For 6 crystals of space group Pmm2 that contain hafnium, density, lattice parameter a and maximum zone-centre phonon frequency without LO shift were calculated with PBE using CP2K and are tabulated below.

```
crystal    density (g/cm³)   a (Å)  max. phonon at Γ, no LO shift (cm⁻¹)
SrHf7                 11.5  3.2361                                 175.6
ZrHf2Nb               10.3  3.0632                                 148.1
YHf2Nb                 9.6  3.1893                                 160.1
HfTiPb2O6              8.8  4.0414                                 705.7
HfSiSnC                7.5  3.0665                                 799.4
Zr2HfNbS8              4.8  4.3732                                 376.0
```

The maximum zone-centre phonon frequency without LO shift is highest for HfSiSnC (799.4 cm⁻¹) and lowest for ZrHf2Nb (148.1 cm⁻¹). In most cases a crystal with a higher density has a lower maximum zone-centre phonon frequency without LO shift. SrHf7 is an exception: its density is higher than that of ZrHf2Nb (11.5 g/cm³ against 10.3 g/cm³), yet its maximum zone-centre phonon frequency without LO shift is higher (175.6 cm⁻¹ against 148.1 cm⁻¹). For the 3 crystals that contain niobium, the maximum zone-centre phonon frequency without LO shift averages 228.1 cm⁻¹. The remaining crystals average 560.2 cm⁻¹.